The density, mean nearest-neighbour distance and elastic constant C44 given below for 12 crystals of three elements come from calculations with SevenNet-l3i5 in SevenNet.

```
crystal          structure  density (g/cm³)  mean nearest-neighbour distance (Å)  C44 (GPa)
GaInBi2           P4_2/nmc            8.280                                3.072        2.5
KPbF3     cubic perovskite            4.436                                2.622        8.6
MnPd2Sb            Heusler            9.546                                2.802       20.0
Al4AsP3                R3m            2.675                                2.387       33.5
Ga4InAs5             I-4m2            5.117                                2.517       33.8
AlCoAg                 R3m            7.183                                2.540       39.9
Sc2ZnSi             P4/mmm            4.273                                2.840       41.3
TiAl6Co6            P6/mmm            5.643                                2.458       58.2
FeNiIr2              P-6m2           16.482                                2.542       70.8
Ta2Al3C4          P6_3/mmc            7.986                                2.060       72.1
Sc3In2N5            I4/mmm            5.946                                2.264      108.9
HfSi4C5                I-4            5.164                                1.913      124.0
```

There is a general tendency for the elastic constant C44 to be lower where the mean nearest-neighbour distance is larger. FeNiIr2 and Al4AsP3 run against this tendency. Although the mean nearest-neighbour distance of FeNiIr2 is larger, 2.542 Å as against 2.387 Å, its elastic constant C44 (70.8 GPa) is higher than that of Al4AsP3 (33.5 GPa). Sc2ZnSi likewise breaks the pattern when set beside KPbF3. With 2.840 Å, its mean nearest-neighbour distance is larger than the 2.622 Å of KPbF3, but its elastic constant C44 (41.3 GPa) is higher than that of KPbF3 (8.6 GPa). At one end of the range sits HfSi4C5, whose elastic constant C44 is 124.0 GPa, and at the other end sits GaInBi2, with 2.5 GPa.